The ionisation energy and electron affinity of 12 sheets that contain tellurium were calculated with r2SCAN, using GPAW, and are collected in the table. The geometries used here come from relaxations with rev-vdW-DF2.

```
crystal,form,ionisation energy (eV),electron affinity (eV)
PtTeSe,single layer,5.14,5.01
WMoTe2Se2,2 layers,5.02,3.89
VTe2,4 layers,4.97,4.87
MoTe2,2 layers,4.97,3.89
WMoTe4,single layer,4.91,3.70
WTe2,"turned 180°, Te over W",4.77,3.61
SnSb2Te4,"parallel, Te over Sb",4.73,4.17
SnTe,single layer,4.60,3.82
Pb2TeSe,single layer,4.50,3.36
Ge2TeSe,single layer,4.35,3.71
Ge4Te2SeS,single layer,4.32,3.74
WTeSe,4 layers,3.59,3.20
```

Of all the entries, PtTeSe has the largest electron affinity, at 5.01 eV. The smallest is that of WTeSe, at 3.20 eV. Crystals with a larger electron affinity mostly have a higher ionisation energy as well. The tendency does not hold for SnTe and WMoTe4. Although SnTe has the larger electron affinity of the two (3.82 eV, 3.70 eV), its ionisation energy of 4.60 eV is lower than the 4.91 eV of WMoTe4. The mean electron affinity is 3.60 eV over the 4 crystals that contain tungsten and 4.07 eV over the remainder.